## Crystals that contain magnesium: minimum direct gaps

The table lists the minimum direct gaps of 14 crystals that contain magnesium, calculated with PBE in Quantum ESPRESSO. The mean atomic mass follows from the formula of each crystal and therefore does not depend on the calculations.

```
crystal      structure  minimum direct gap (eV)  mean atomic mass (u)
CaMgC4              Cm                     2.97                  18.7
Mg3ZnSi2O8        R-3m                     3.57                  23.0
Mg3ZnO4           C2/m                     3.51                  25.3
Mg5ZnS6           Cmmm                     1.60                  31.6
MgSbF5          P2_1/c                     4.24                  34.4
SrMgSO             R3m                     2.30                  40.0
Mg3Cd3P4         P-42m                     0.30                  53.4
MgZn4Se2S3         R3m                     1.43                  54.0
MgZn2Se3          P3m1                     1.39                  65.3
Mg2PbSeS2         P3m1                     1.72                  66.5
MgHgS2            P3m1                     0.72                  72.3
Mg3PbTe2Se2        R3m                     1.30                  86.7
MgZnHgTe3         P3m1                     0.35                 112.2
BaMg2Bi2         P-3m1                     0.44                 120.8
```

The minimum direct gap ranges from 0.30 eV for Mg3Cd3P4 to 4.24 eV for MgSbF5. In most of the table, where the mean atomic mass is higher, the minimum direct gap is smaller. Mg3PbTe2Se2 and Mg3Cd3P4 run against this tendency. Although the mean atomic mass of Mg3PbTe2Se2 is higher, 86.7 u as against 53.4 u, its minimum direct gap (1.30 eV) is larger than that of Mg3Cd3P4 (0.30 eV). Likewise, MgSbF5 has a higher mean atomic mass than CaMgC4 (34.4 u versus 18.7 u), while the minimum direct gap of MgSbF5 is larger (4.24 eV versus 2.97 eV). Of the crystals in the table, 3 contain oxygen. Their mean minimum direct gap is 3.13 eV, against 1.50 eV for the remaining crystals.